Here we have 7 films that contain selenium. For each one the table gives the band gap and electron affinity. These are calculated values, from revPBE+D3(BJ) runs in GPAW 26.7.0. Keep in mind where the structures come from. They were relaxed earlier with PBEsol.

```
crystal,crystal structure,film,band gap (eV),electron affinity (eV)
Mg5Zn5Te4Se6(11-20),–,"10 Å, Te at the surface",2.4,3.25
Mg5Zn5Se6O4(11-20),–,"10 Å, O at the surface",1.9,3.35
HgCdSe2(11-20),P3m1,8.7 Å,1.2,4.28
Bi2SeO2(101),I4/mmm,3.7 Å,1.6,3.04
MgZnSe2(11-20),–,"10 Å, Se at the surface",2.4,3.41
Cd4Se3S(010),Cm,6.4 Å,2.0,3.79
MgCdSe2(11-20),R3m,6.4 Å,2.2,3.60
```

Look at the band gap and electron affinity columns side by side. No clear trend appears in this set. Look at the 3 crystals that contain cadmium. On average their electron affinity is 3.89 eV. For all the others it is 3.26 eV.